## Results for crystals that contain cobalt: density, formation energy and mean nearest-neighbour distance

For 11 crystals that contain cobalt, density, formation energy and mean nearest-neighbour distance were calculated with PBEsol in GPAW and are tabulated below.

| crystal | density (g/cm³) | formation energy (eV/atom) | mean nearest-neighbour distance (Å) |
|---|---|---|---|
| Fe2CoPd (Pmmm) | 9.438 | 0.0362 | 2.50 |
| Co7Cu (C2/m) | 9.322 | 0.0669 | 2.44 |
| Co2NiIr (P4/mmm) | 13.332 | 0.0755 | 2.49 |
| Co2PtSi6 (Immm) | 6.516 | −0.5493 | 2.33 |
| Mn3GaCo3Si (P4mm) | 8.204 | −0.1822 | 2.40 |
| CoIrRu2 (P-6m2) | 14.628 | 0.0660 | 2.56 |
| NbCo6Si6 (P6/mmm) | 6.805 | −0.6246 | 2.35 |
| Co2NiSiGe (P3m1) | 7.655 | −0.3612 | 2.32 |
| Fe2Co3Pd3 (P-4m2) | 10.139 | 0.0113 | 2.55 |
| CoNiGe4 (P4/mmm) | 7.636 | −0.2450 | 2.43 |
| TaCo6Ge6 (P6/mmm) | 9.852 | −0.2971 | 2.43 |

- Crystals whose mean nearest-neighbour distance is larger tend to have a higher density as well.
- An exception: NbCo6Si6 has the larger mean nearest-neighbour distance (2.35 Å against 2.32 Å for Co2NiSiGe) but a lower density (6.805 g/cm³ against 7.655 g/cm³).
- The mean nearest-neighbour distance spans from 2.32 Å for Co2NiSiGe to 2.56 Å for CoIrRu2.